## The maximum shift of a host atom, defect formation energy and outward shift of the neighbours of point defects in crystals that contain nitrogen

Here we turn to 9 point defects in crystals that contain nitrogen, whose maximum shift of a host atom, defect formation energy and outward shift of the neighbours were calculated with SevenNet-0. All calculations were made in SevenNet, and the table below sets out the results.

| crystal | crystal structure | defect | max. shift of a host atom (Å) | defect formation energy (eV) | mean outward shift of neighbours (Å) |
|---|---|---|---|---|---|
| NaScNCl | R3m | Sc-on-Na antisite, cell of 52 atoms | 0.19 | -1.41 | -0.162 |
| AlIn5N6 | R3 | In vacancy (site 1 of 3), cell of 23 atoms | 0.71 | 5.61 | 0.345 |
| Ge3N4 | P31c | N vacancy (site 3 of 4), cell of 27 atoms | 0.16 | 1.90 | -0.155 |
| Al3Ga2InN6 | P3m1 | Al vacancy (site 2 of 3), cell of 35 atoms | 0.40 | 8.03 | 0.389 |
| TaNbVN3 | P-6 | V vacancy, cell of 35 atoms | 0.12 | 2.76 | 0.093 |
| NbN | NiAs type | N vacancy, cell of 35 atoms | 0.10 | -0.49 | -0.083 |
| AlGa2N3 | Imm2 | Al-on-Ga antisite, cell of 30 atoms | 0.06 | -1.87 | -0.055 |
| Hf4Al2CN | P-3m1 | N vacancy, cell of 31 atoms | 0.08 | 3.87 | 0.051 |
| Zr5CN4 | R-3m | Zr vacancy (site 1 of 3), cell of 29 atoms | 0.14 | 3.27 | 0.130 |

A larger outward shift of the neighbours mostly goes together with a higher defect formation energy in this table, although some crystals depart from this. One departure from the rule is found in the Al-on-Ga antisite in AlGa2N3, whose outward shift of the neighbours of -0.055 Å is larger than the -0.155 Å of the N vacancy in Ge3N4, while its defect formation energy of -1.87 eV is lower than the 1.90 eV of the N vacancy in Ge3N4.